This memo covers 10 films with (010) faces that contain phosphorus. For each one the table gives the surface energy and work function, calculated with PBEsol in GPAW 26.7.0.

| crystal | crystal structure | film | surface energy (J/m²) | work function (eV) |
|---|---|---|---|---|
| Ta3As2P(010) | Imm2 | 10.2 Å | 2.84 | 4.8 |
| NbMnP(010) | Pnma | 3.6 Å | 2.78 | 4.4 |
| TaNbP2(010) | Pc | 14.1 Å | 2.63 | 4.1 |
| MoP4(010) | C2/c | 11.1 Å | 2.20 | 3.9 |
| TaNbP4(010) | Cm | 4.9 Å | 2.17 | 4.4 |
| Co2AsP(010) | Pmn2_1 | 10.4 Å | 1.91 | 4.8 |
| MoP2(010) | Cmc2_1 | 16.7 Å | 1.58 | 4.9 |
| MoAsP(010) | Cmc2_1 | 5.7 Å | 1.21 | 4.9 |
| NiP(010) | Pbca | 6.9 Å | 1.07 | 5.2 |
| AlBP2(010) | Cm | 8.3 Å | 0.85 | 5.1 |

No crystal in the table exceeds NiP(010) in work function (5.2 eV), and none falls below MoP4(010) (3.9 eV). Crystals with a higher surface energy tend to have a smaller work function, though not in every case. One exception is Ta3As2P(010): its surface energy is higher than that of MoP4(010) (2.84 J/m² against 2.20 J/m²), yet its work function is larger (4.8 eV against 3.9 eV). Taking only the 3 crystals that contain niobium, I get a mean work function of 4.3 eV, compared with 4.8 eV for all other entries.